# Maximum atomic spin moment, gap between filled and empty levels, maximum shift of a host atom and defect formation energy of point defects in crystals that contain oxygen

Unnamed-code calculations with r2SCAN+D3(BJ)-ATM gave the maximum atomic spin moment, gap between filled and empty levels, maximum shift of a host atom and defect formation energy of the 6 point defects in crystals that contain oxygen set out in the table.

| crystal | crystal structure | defect | max. spin moment of an atom (μB) | gap between filled and empty levels (eV) | max. shift of a host atom (Å) | defect formation energy (eV) |
|---|---|---|---|---|---|---|
| InHO2 | Pmn2_1 | F interstitial, cell of 33 atoms | 0.3 | 0.8 | 0.5 | 1.046 |
| Sr3GeO5 | P-43m | Sr vacancy, cell of 35 atoms | 0.9 | 0.3 | 0.4 | 8.023 |
| ZrHf2TiO8 | P-42m | Zr vacancy, cell of 47 atoms | 0.3 | 0.0 | 0.3 | 17.974 |
| Al2Ga2SnO8 | C2/m | Al vacancy, cell of 38 atoms | 0.6 | 0.6 | 0.3 | 13.242 |
| LiRuBi2O6 | P2_1/c | Bi-on-Li antisite, cell of 40 atoms | 1.6 | 0.0 | 0.2 | 3.167 |
| GeSnO4 | Cmmm | Sn vacancy, cell of 23 atoms | 0.7 | 0.0 | 0.1 | 12.070 |

Taken across the table, the crystals with the larger maximum shift of a host atom mostly show the larger gap between filled and empty levels too. The Sr vacancy in Sr3GeO5 goes against this: its maximum shift of a host atom is larger than that of the Al vacancy in Al2Ga2SnO8 (0.4 Å against 0.3 Å), yet its gap between filled and empty levels is smaller (0.3 eV against 0.6 eV).